For 18 crystals that contain bromine we calculated the density of states near the Fermi level, formation energy, density and mean nearest-neighbour distance with LDA, using CP2K 2026.2. The results are collected in the table below.

| crystal | DOS within 0.2 eV of the Fermi level (states/eV per atom) | formation energy (eV/atom) | density (g/cm³) | mean nearest-neighbour distance (Å) |
|---|---|---|---|---|
| MoBiBr (P-6m2) | 1.108 | 0.134 | 9.40 | 2.7480 |
| Cu2IBr3 (P-6m2) | 0.985 | -0.445 | 5.26 | 2.4668 |
| MoAsBr (P-6m2) | 0.897 | -0.100 | 7.43 | 2.5875 |
| Ni2BrN (P-4m2) | 0.681 | -0.012 | 6.21 | 1.9704 |
| Sn2BrNF4 (Pmmm) | 0.653 | -1.165 | 4.11 | 2.1231 |
| BrN2O (R-3m) | 0.537 | 1.304 | 3.80 | 1.9338 |
| Ti2As3P2Br3 (Cm) | 0.529 | -0.582 | 4.86 | 2.3569 |
| KTiPBr (R3m) | 0.522 | -1.066 | 3.65 | 2.6774 |
| Cr2SbIBr2 (Pmm2) | 0.512 | -0.422 | 5.65 | 2.5523 |
| Mn2SbBr (R3m) | 0.497 | 0.037 | 6.09 | 2.4971 |
| TiBrO (Pmmn) | 0.487 | -2.543 | 4.71 | 2.1660 |
| Cr2BiIBr2 (Pmm2) | 0.474 | -0.396 | 6.43 | 2.5655 |
| ZnCoAsBr (R3m) | 0.354 | -0.139 | 6.04 | 2.2980 |
| Cr2AsIBr2 (Pmm2) | 0.319 | -0.452 | 5.43 | 2.4932 |
| MgCuPBr (R3m) | 0.292 | -0.589 | 4.23 | 2.4384 |
| Zn2PBr (P-6m2) | 0.153 | -0.186 | 4.76 | 2.4643 |
| Hg2AsBr (R3m) | 0.149 | -0.208 | 7.65 | 2.6209 |
| GaCBr (P-3m1) | 0.135 | -0.061 | 5.51 | 2.0470 |

The density of states near the Fermi level spans a range from 0.135 states/eV per atom for GaCBr up to 1.108 states/eV per atom for MoBiBr. Comparing the density of states near the Fermi level column with the formation energy column, we find no clear pattern between the two. Do not expect a simple group trend in Cr2AsIBr2 0.319 states/eV per atom, Cr2SbIBr2 0.512 states/eV per atom, Cr2BiIBr2 0.474 states/eV per atom. The density of states near the Fermi level does not move consistently in one direction as the element changes. With almost equal density of states near the Fermi level, 0.537 states/eV per atom for BrN2O and 0.529 states/eV per atom for Ti2As3P2Br3, the two crystals still differ clearly in formation energy, at 1.304 eV/atom and -0.582 eV/atom.